This table records the transverse speed of sound, maximum zone-centre phonon frequency without LO shift and longitudinal speed of sound obtained for 14 crystals that contain indium. All values were calculated with LDA in VASP.

| crystal | transverse speed of sound (km/s) | max. phonon at Γ, no LO shift (cm⁻¹) | longitudinal speed of sound (km/s) |
|---|---|---|---|
| GaInN2 (P3m1) | 3.34 | 666.40 | 6.28 |
| AlIn3O6 (R3) | 3.45 | 646.31 | 6.61 |
| ScIn3O6 (R3) | 3.25 | 622.42 | 6.48 |
| NaInO2 (R-3m) | 3.30 | 488.27 | 5.75 |
| Al2In2SbAs3 (Pm) | 2.52 | 355.86 | 4.58 |
| In4SeS5 (C2) | 2.14 | 336.19 | 4.67 |
| In3AsP2 (P6_3mc) | 2.46 | 331.90 | 4.58 |
| In3AsP2 (I-4m2) | 2.48 | 321.69 | 4.59 |
| GaIn3SbP3 (R3m) | 2.49 | 315.27 | 4.59 |
| InAlSb2 (P-4m2) | 2.23 | 312.56 | 4.07 |
| InP (zinc blende) | 2.64 | 303.04 | 4.88 |
| InN (rock salt) | 3.54 | 286.40 | 6.23 |
| In2Ni3Au (P6/mmm) | 2.15 | 257.41 | 4.42 |
| YIn3 (Cu3Au type) | 2.05 | 171.66 | 3.80 |

The highest maximum zone-centre phonon frequency without LO shift was found for GaInN2, at 666.40 cm⁻¹. The lowest maximum zone-centre phonon frequency without LO shift belonged to YIn3, at 171.66 cm⁻¹. As a tendency, the maximum zone-centre phonon frequency without LO shift was higher for crystals with a higher longitudinal speed of sound. InN was an exception when compared with Al2In2SbAs3. Its longitudinal speed of sound was higher, 6.23 km/s against 4.58 km/s, and yet its maximum zone-centre phonon frequency without LO shift was lower, 286.40 cm⁻¹ against 355.86 cm⁻¹. GaInN2 and InN had nearly the same longitudinal speed of sound (6.28 km/s and 6.23 km/s), but their maximum zone-centre phonon frequency without LO shift differed clearly (666.40 cm⁻¹ against 286.40 cm⁻¹).